**Point defects in crystals that contain antimony and their density of states near the Fermi level and distance to the site's neighbours**

Calculations with r2SCAN in VASP 6.6.1 provide the density of states near the Fermi level and distance to the site's neighbours of 16 point defects in crystals that contain antimony, which are given in the table below.

```
crystal   crystal structure                      defect  DOS within 0.4 eV of the Fermi level (states/eV per atom)  mean distance to neighbours (Å)
Ti3Sb                 Pm-3n                    12.5% Ga                                                       1.39                             2.85
La4Sb3                I-43d  Bi-doped, cell of 28 atoms                                                       0.93                             3.41
Nb3Sb                 Pm-3n  Ta-doped, cell of 32 atoms                                                       0.66                             3.06
Hf6NiSb2              P-62m                      25% Bi                                                       0.57                             3.01
SnSb              rock salt  Mg-doped, cell of 32 atoms                                                       0.44                             3.04
NiCuSb2               P-3m1                      25% Al                                                       0.39                             2.72
AuSb2                  Pa-3  Ga-doped, cell of 24 atoms                                                       0.36                             2.83
Cd6SnSb              P4/mmm                    4.17% Pb                                                       0.32                             3.29
Cu3SbS4               I-42m  Sn-doped, cell of 32 atoms                                                       0.31                             2.43
Cu2Sb                P4/nmm                      25% Pb                                                       0.30                             2.81
PtSb2                  Pa-3  Ga-doped, cell of 24 atoms                                                       0.27                             2.79
NaZnSb               P4/nmm  Cu-doped, cell of 24 atoms                                                       0.16                             2.73
In2SbAs                 R3m  Se-doped, cell of 28 atoms                                                       0.14                             2.77
In3Sb2P                P3m1   S-doped, cell of 24 atoms                                                       0.12                             2.69
LiMgSb         half-Heusler  Te-doped, cell of 24 atoms                                                       0.08                             2.74
Ga2SbAs                 R3m   P-doped, cell of 32 atoms                                                       0.03                             2.41
```

In general, a higher density of states near the Fermi level goes together with a larger distance to the site's neighbours. An exception is Ti3Sb with 12.5% Ga. Its density of states near the Fermi level of 1.39 states/eV per atom exceeds the 0.32 states/eV per atom of Cd6SnSb with 4.17% Pb, but its distance to the site's neighbours, 2.85 Å, is smaller than that of Cd6SnSb with 4.17% Pb, 3.29 Å. The distance to the site's neighbours is largest for Bi-doped La4Sb3, at 3.41 Å, and smallest for P-doped Ga2SbAs, at 2.41 Å.